# The density of states near the Fermi level, distance to the site's neighbours and substitution energy of vanadium-doped crystals

For each of 8 vanadium-doped crystals, the table gives the density of states near the Fermi level, distance to the site's neighbours and substitution energy, computed with PBEsol using the VASP code.

| crystal | crystal structure | defect | DOS within 0.4 eV of the Fermi level (states/eV per atom) | mean distance to neighbours (Å) | substitution energy (eV) |
|---|---|---|---|---|---|
| TiN | rock salt | V-doped, cell of 32 atoms | 0.424 | 2.09 | 1.49 |
| Zr3O | P6_322 | V-doped, cell of 24 atoms | 0.716 | 2.10 | 1.22 |
| WMo2C3 | P-6m2 | V-doped, cell of 24 atoms | 0.261 | 2.16 | 0.10 |
| TaNbC2 | R-3m | V-doped, cell of 28 atoms | 0.347 | 2.19 | 0.54 |
| ZrTaN2 | P-6m2 | V-doped, cell of 36 atoms | 0.349 | 2.20 | 1.44 |
| NbCr2 | cubic Laves | V-doped, cell of 24 atoms | 1.069 | 2.46 | -0.23 |
| Ti5Si3C | P6_3/mcm | V-doped, cell of 36 atoms | 0.532 | 2.53 | -0.01 |
| Cr3Si | Pm-3n | V-doped, cell of 32 atoms | 0.666 | 2.61 | -0.35 |

Where the substitution energy is higher, the distance to the site's neighbours is usually smaller. One pair that breaks the pattern is V-doped ZrTaN2 and V-doped WMo2C3. Although V-doped ZrTaN2 has a higher substitution energy (1.44 eV, compared with 0.10 eV for V-doped WMo2C3), its distance to the site's neighbours is larger (2.20 Å, compared with 2.16 Å).